## Table: density and mean nearest-neighbour distance of crystals of two elements

The table below lists the density and mean nearest-neighbour distance of 10 crystals of two elements, calculated with r2SCAN+rVV10 in VASP. Unlike the other columns, the mean atomic mass was not calculated. It is fixed by the formula of each crystal.

\begin{tabular}{lrrrr}
\hline
crystal & structure & density (g/cm³) & mean atomic mass (u) & mean nearest-neighbour distance (Å) \\
\hline
GeTe & R3m & 6.102 & 100.1 & 2.8203 \\
VTe2 & Pa-3 & 6.584 & 102.0 & 2.8117 \\
PbS & Cmcm & 7.677 & 119.6 & 2.6846 \\
Bi2S3 & Pnma & 6.833 & 102.8 & 2.6659 \\
V3Sb2 & R-3m & 7.458 & 79.3 & 2.6528 \\
IrRu4 & P-3m1 & 14.544 & 119.3 & 2.6390 \\
TiSe & WC type & 6.193 & 63.4 & 2.5941 \\
Ge3C & P-3m1 & 5.455 & 57.5 & 2.1035 \\
VN & WC type & 6.358 & 32.5 & 2.0528 \\
Cu2O & Pn-3m & 6.218 & 47.7 & 1.8376 \\
\hline
\end{tabular}

There is a general tendency for the mean atomic mass to rise with the density: a higher density mostly goes with a higher mean atomic mass. The trend does not hold everywhere. Compare VN and GeTe, with a density of 6.358 g/cm³ and 6.102 g/cm³ respectively. Although VN has the higher density, its mean atomic mass of 32.5 u is lower than the 100.1 u found for GeTe. Density is the mean atomic mass divided by the volume per atom. For GeTe the mean atomic mass is higher than for VN, but the volume per atom is larger as well (27.2 Å³ against 8.5 Å³), and this is enough to make GeTe the less dense of the two. Comparing V3Sb2 with VTe2 gives another counter-example: the density of V3Sb2 is 7.458 g/cm³ and that of VTe2 is 6.584 g/cm³, so V3Sb2 has the higher density, but its mean atomic mass is lower, at 79.3 u against 102.0 u. VTe2 is less dense than V3Sb2 even though its atoms are heavier. The reason is its larger volume per atom, 25.7 Å³ against 17.6 Å³, since density is simply mean atomic mass divided by volume per atom.